For 6 single layers we calculated the energy above the bulk and mean nearest-neighbour distance with PBE+D3(BJ) in VASP, and the results are gathered in the table below.

| crystal | energy above the bulk (J/m²) | mean nearest-neighbour distance (Å) |
|---|---|---|
| VFeTe2S2 | 0.698 | 2.39 |
| CdSiS3 | 0.406 | 2.42 |
| MgZnCl4 | 0.201 | 2.48 |
| ZrCl | 0.326 | 2.63 |
| Hf4TiSe10 | 0.449 | 2.63 |
| GaSb3Te4Se2 | 0.447 | 2.86 |

The mean nearest-neighbour distance ranges from 2.39 Å for VFeTe2S2 up to 2.86 Å for GaSb3Te4Se2. No clear trend links the energy above the bulk to the mean nearest-neighbour distance in the data shown here.